### Crystals of space group Fm-3m: formation energy and mean nearest-neighbour distance

We calculated formation energy and mean nearest-neighbour distance for 14 crystals of space group Fm-3m with r2SCAN. VASP was used for all runs. The results are listed below.

| crystal | formation energy (eV/atom) | mean nearest-neighbour distance (Å) |
|---|---|---|
| Rb3Sb | -0.50 | 3.8328 |
| Cs2InAgBr6 | -1.48 | 2.9571 |
| Cs2NaBiCl6 | -1.86 | 2.9313 |
| ScZrAl6 | -0.50 | 2.8880 |
| Na3YCl6 | -2.15 | 2.8273 |
| Pd7Sb | -0.24 | 2.8026 |
| Ir7W | -0.14 | 2.7324 |
| Cs2TeBrF6 | -2.26 | 2.4116 |
| Cs2SeBrF6 | -2.06 | 2.3068 |
| Cs2SBrF6 | -1.98 | 2.2191 |
| ZrHfZn2O6 | -2.18 | 2.1911 |
| KYSn2O6 | -2.17 | 2.1804 |
| Sr2PdWO6 | -2.33 | 2.1290 |
| LaScAl2O6 | -3.42 | 2.0062 |

In most cases, the crystal with the higher formation energy also has the larger mean nearest-neighbour distance. An exception: Ir7W has a higher formation energy than Cs2InAgBr6 (-0.14 eV/atom against -1.48 eV/atom), yet its mean nearest-neighbour distance of 2.7324 Å is smaller than the 2.9571 Å of Cs2InAgBr6.

Splitting the table, the 4 crystals that contain oxygen average -2.52 eV/atom in formation energy. The others average -1.32 eV/atom. Of all crystals listed, Ir7W has the highest formation energy (-0.14 eV/atom) and LaScAl2O6 the lowest (-3.42 eV/atom). Down the group, with only one element changed, the formation energy falls steadily: Cs2SBrF6 -1.98 eV/atom, Cs2SeBrF6 -2.06 eV/atom, Cs2TeBrF6 -2.26 eV/atom.